**Calculated minimum direct gap and lattice parameter a of crystals of space group R3m that contain phosphorus**

Using AM05 as implemented in SIESTA, we computed the minimum direct gap and lattice parameter a of 10 crystals of space group R3m that contain phosphorus. The table below summarizes these values. The column for mean atomic mass is derived from each formula and does not depend on the calculations.

```
crystal,minimum direct gap (eV),mean atomic mass (u),a (Å)
In5AsP4,0.30,77,4.22
GaInP2,0.69,62,4.03
Ga4InAs2P3,0.73,64,4.00
Ga2AsP,0.92,61,3.95
Li2Zn2AsP,1.15,42,4.11
Al2Ga3As2P3,1.18,51,3.94
AlGa4As2P3,1.25,55,3.94
Ga5AsP4,1.32,55,3.91
Al2GaInP4,1.32,45,3.95
Al5AsP4,2.30,33,3.92
```

There is a broad tendency for the minimum direct gap to be smaller in crystals whose lattice parameter a is larger. The trend does not hold for Li2Zn2AsP and Ga4InAs2P3. Although the lattice parameter a of Li2Zn2AsP, 4.11 Å, is larger than that of Ga4InAs2P3, 4.00 Å, its minimum direct gap is larger, at 1.15 eV against 0.73 eV. Among these crystals, Al5AsP4 has the largest minimum direct gap at 2.30 eV, while In5AsP4 has the smallest at 0.30 eV. The series Al5AsP4 2.30 eV, Ga5AsP4 1.32 eV, In5AsP4 0.30 eV differs only in one element, which descends its group, and the minimum direct gap falls with each step. The 4 crystals that contain aluminium have a mean minimum direct gap of 1.51 eV, while the others average 0.85 eV.